We report here the distance to the site's neighbours and change in volume per atom of 19 phosphorus-doped crystals, each calculated with PBE in VASP.

| crystal | crystal structure | defect | mean distance to neighbours (Å) | change in volume (%) |
|---|---|---|---|---|
| MgAs2H4O8 | P-1 | P-doped, cell of 30 atoms | 1.5532 | -2.134 |
| Na2LiC3N3O3 | Cm | P-doped, cell of 36 atoms | 1.6045 | 5.260 |
| B2SeC | R3m | P-doped, cell of 28 atoms | 1.9096 | -2.230 |
| LaB5C | P4mm | P-doped, cell of 28 atoms | 1.9105 | 4.591 |
| Ba2CuSeO2 | P4/mmm | P-doped, cell of 24 atoms | 2.1545 | 4.144 |
| AlGaIn2O6 | P-6m2 | P-doped, cell of 30 atoms | 2.2841 | 4.561 |
| Al2CS | R3m | P-doped, −2% biaxial strain in the (0001) plane, cell of 28 atoms | 2.2952 | 0.869 |
| ZnSe | I-4m2 | P-doped, −1% biaxial strain in the (001) plane, cell of 32 atoms | 2.3217 | -0.661 |
| Se | P3_121 | P-doped, −0.8% biaxial strain in the (0001) plane, cell of 27 atoms | 2.3280 | -1.184 |
| BaSi2 | Pnma | P-doped, cell of 24 atoms | 2.3392 | -0.676 |
| TaSiC2 | P-4m2 | P-doped, cell of 32 atoms | 2.4106 | 2.671 |
| Si3Ge | R3m | P-doped, +1.5% biaxial strain in the (0001) plane, cell of 28 atoms | 2.4191 | -0.562 |
| HfN | rock salt | P-doped, cell of 32 atoms | 2.4252 | 3.411 |
| Al2Ga2BiAs3 | Pm | P-doped, cell of 32 atoms | 2.4479 | -0.803 |
| Ba2ZrHfO6 | P4/mmm | P-doped, cell of 30 atoms | 2.4895 | 4.575 |
| CdS | zinc blende | P-doped, cell of 32 atoms | 2.5200 | 0.053 |
| Li3SbTe4 | P-43m | P-doped, cell of 32 atoms | 2.6086 | -2.231 |
| SbAs2Te3 | P3m1 | P-doped, cell of 36 atoms | 2.9220 | -0.213 |
| PbS | I4/mmm | P-doped, −0.5% biaxial strain in the (001) plane, cell of 32 atoms | 2.9348 | -0.305 |

For these crystals, knowing the distance to the site's neighbours gives little indication of the change in volume per atom.